## Calculated degrees of spin polarisation near the Fermi level for crystals that contain silicon

This table holds degrees of spin polarisation near the Fermi level for 10 crystals that contain silicon. The values come from PBE calculations run in VASP 6.6.1. The column for mean atomic mass is taken from the formula, not from the calculations.

| crystal | degree of spin polarisation (%) | mean atomic mass (u) |
|---|---|---|
| MnSi (P6_3/mmc) | 27.68 | 41.51 |
| FeSi (P6_3/mmc) | 52.45 | 41.97 |
| Fe3Ni3Si2 (Pmmm) | 54.72 | 49.97 |
| Mn4SiGe3 (R3) | 4.26 | 58.22 |
| Fe2Co4SiSb (R-3m) | 25.44 | 62.16 |
| Fe3SiSn (R3m) | 9.66 | 62.87 |
| Co2Pd2SiGe (P-6m2) | 36.95 | 71.90 |
| VWSi2 (Pmc2_1) | 15.39 | 72.74 |
| FeAuSi2 (Pmn2_1) | 41.41 | 77.25 |
| VPtSi (half-Heusler) | 98.80 | 91.37 |

The degree of spin polarisation near the Fermi level ranges from 4.26 % for Mn4SiGe3 up to 98.80 % for VPtSi. Sorting the crystals by mean atomic mass leaves the degrees of spin polarisation near the Fermi level without a clear trend.